The following table contains calculated maximum gap near the Fermi level and defect formation energy for 7 point defects in crystals that contain selenium. The calculations were done with PBEsol in VASP 6.6.1.

| crystal | crystal structure | defect | max. gap near the Fermi level (eV) | defect formation energy (eV) |
|---|---|---|---|---|
| MgZn5Te3Se3 | P3m1 | Mg-on-Te antisite (next to 3 Mg and 1 Zn), cell of 36 atoms | 0.53 | 3.636 |
| TaNbWSe4S2 | – | Se vacancy (site 2 of 4), sheet, cell of 26 atoms | 0.61 | 2.776 |
| Zn3Te2Se | I-4m2 | Te-on-Se antisite, cell of 30 atoms | 1.13 | 0.466 |
| Cd4Te2SeS | Pm | Te-on-S antisite, cell of 32 atoms | 0.22 | 0.347 |
| ZnCdSeS | Pmc2_1 | Se-on-S antisite, cell of 32 atoms | 0.95 | 0.191 |
| Cd6TeSe2S3 | Cm | S-on-Se antisite (site 2 of 2), cell of 36 atoms | 0.42 | -0.123 |
| Cd2SeS | P3m1 | S-on-Se antisite, cell of 36 atoms | 0.69 | -0.148 |

Of the crystals in the table, the Te-on-Se antisite in Zn3Te2Se has the largest maximum gap near the Fermi level (1.13 eV) and the Te-on-S antisite in Cd4Te2SeS the smallest (0.22 eV). I could not identify a clear trend linking the defect formation energies to the maximum gaps near the Fermi level in this set.

Each defect is neutral. Atoms added or removed are exchanged with the pure elements, and the energies are given on that basis.